Calculated band gaps of crystals of space group R3m

Calculations with r2SCAN in Quantum ESPRESSO gave the band gaps of 11 crystals of space group R3m, which are listed in the table. The crystal structures had been relaxed with PBE before these calculations. No calculation was needed for the mean atomic mass, which followed from the formula.

| crystal | band gap (eV) | mean atomic mass (u) |
|---|---|---|
| BaSrTi2O6 | 2.87 | 42 |
| Cu3AuSO | 1.34 | 73 |
| Cu3AgSO | 1.22 | 58 |
| KBrO3 | 4.24 | 33 |
| CdS | 1.36 | 72 |
| KIO3 | 2.91 | 43 |
| Mg2Zn2CdO5 | 1.27 | 37 |
| KClO3 | 5.75 | 25 |
| RbClO3 | 5.84 | 34 |
| NaCu3SO | 2.10 | 44 |
| ZnS | 2.55 | 49 |

In general, the mean atomic mass was lower where the band gap was larger. ZnS (band gap 2.55 eV, mean atomic mass 49 u) and Mg2Zn2CdO5 (band gap 1.27 eV, mean atomic mass 37 u) did not fit: the crystal with the larger band gap had the higher mean atomic mass. Across the table, the band gap ranged from 1.22 eV for Cu3AgSO to 5.84 eV for RbClO3.